The volume per atom and Fermi velocity of crystals that contain tin

For 15 crystals that contain tin, the volume per atom and Fermi velocity come from calculations with PBE in the unnamed code. The table collects them.

```
crystal  structure  volume per atom (Å³)  mean Fermi velocity (×10⁵ m/s)
AlSn          R-3m                 23.07                            13.7
GaSn     CsCl type                 23.69                            13.4
SnSb     rock salt                 29.64                            13.0
SnPb         I-4m2                 30.99                            11.8
CuSnPF      P4/mmm                 17.87                            11.5
AlSn     NiAs type                 24.20                            10.7
InSn          Cmme                 27.95                            10.1
AlSn          C2/m                 23.32                             9.6
CuPtSn2      P-3m1                 20.18                             8.8
NiPtSn2      P-3m1                 19.21                             8.0
MnAg2Sn    Heusler                 18.80                             7.1
LiNi2Sn    Heusler                 13.56                             5.2
Ni3Sn        Fm-3m                 13.09                             4.5
Ni2AuSn     P4/mmm                 14.96                             3.6
ZrVSnC        Pmm2                 19.00                             2.6
```

The highest Fermi velocity belongs to AlSn (R-3m), at 13.7 ×10⁵ m/s. The lowest belongs to ZrVSnC, at 2.6 ×10⁵ m/s. Crystals with a larger volume per atom mostly have a higher Fermi velocity as well.

Compare InSn with AlSn (R-3m). The volume per atom is 27.95 Å³ for InSn and 23.07 Å³ for AlSn (R-3m). The Fermi velocity is 10.1 ×10⁵ m/s for InSn and 13.7 ×10⁵ m/s for AlSn (R-3m), so it is lower for the crystal with the larger volume per atom. Of the crystals in the table, 4 contain nickel. They average 5.3 ×10⁵ m/s in Fermi velocity. The remaining crystals average 10.2 ×10⁵ m/s. The volume per atom of MnAg2Sn is 18.80 Å³, close to the 19.00 Å³ of ZrVSnC. The Fermi velocity, however, is 7.1 ×10⁵ m/s for MnAg2Sn and 2.6 ×10⁵ m/s for ZrVSnC.